Using the unnamed code at the PBEsol level, we have calculated the density, band gap, bulk modulus and Debye temperature of 16 crystals of space group P1. The results are collected in the table below. These calculations give no indication of whether each crystal can be synthesised, and some of them have so far been proposed only on paper.

```
crystal        density (g/cm³)  band gap (eV)  bulk modulus (GPa)  elastic Debye temperature (K)
K4Se3S3                  2.887           0.85               17.06                          202.1
Ge3Se5O                  4.758           0.94               24.92                          202.6
InAgTeSe                 7.452           0.00               64.97                          208.8
AlAgSiTeSe3              4.953           1.75               36.70                          225.7
Ga2CuAgTe2SeS            5.733           0.22               59.23                          228.9
HfTi3Se8                 6.369           0.00               63.59                          265.6
Zn6Te2Se3S               5.964           0.43               67.21                          280.6
Na2H6SeSO10              2.392           4.04               25.07                          333.2
TiGe3N4O2                4.014           2.88               74.04                          462.8
ZrHf2Si3N8               6.611           2.60              158.88                          488.5
Si8GeSn                  3.219           0.44               83.85                          490.4
ZrTiV2O8                 4.931           0.00              189.96                          497.7
TaV3O10                  5.478           1.80              116.02                          520.6
Zr2HfSi3N8               5.695           2.50              158.85                          524.8
Mg4SiGeSn2N8             4.531           2.04              143.55                          574.6
Al3GaIn2N6               5.331           1.96              176.25                          601.4
```

The bulk modulus is highest for ZrTiV2O8, at 189.96 GPa, and lowest for K4Se3S3, at 17.06 GPa. On the whole, the data show a positive tendency, with a higher bulk modulus mostly found alongside a higher Debye temperature.

Na2H6SeSO10 and InAgTeSe run counter to this tendency. The Debye temperature of Na2H6SeSO10 (333.2 K) exceeds that of InAgTeSe (208.8 K), whereas the bulk modulus of Na2H6SeSO10 (25.07 GPa) is lower than that of InAgTeSe (64.97 GPa). The mean bulk modulus is 169.23 GPa for the 3 crystals that contain zirconium and 73.27 GPa for all others.